Below are elastic constant C12 and minimum optical phonon frequency of 10 crystals that contain zinc. All values come from PET-MAD-S 1.6 calculations run in UPET 0.3.1.

```
crystal,C12 (GPa),min. optical phonon at Γ (cm⁻¹)
Zn2CdHg3S6 (P3m1),49,19
Zn2HgTe2S (P3m1),33,28
Zn2TeSe (P3m1),36,51
ZnGeSn2P4 (I-4),44,50
Lu6ZnSnC2 (P4/mmm),47,62
ZnCd3Te3Se (R3m),30,19
ScZn2S3F (P-6m2),122,59
ScZn2Te3H (P-6m2),49,50
Zn5TeS4 (R-3m),197,14
ZnTe (wurtzite),33,46
```

Knowing the elastic constant C12 of a crystal here says little about its minimum optical phonon frequency. Mean elastic constant C12: 100 GPa for the 4 crystals that contain sulfur, 40 GPa for the rest. The elastic constant C12 spans 30 GPa (ZnCd3Te3Se) to 197 GPa (Zn5TeS4).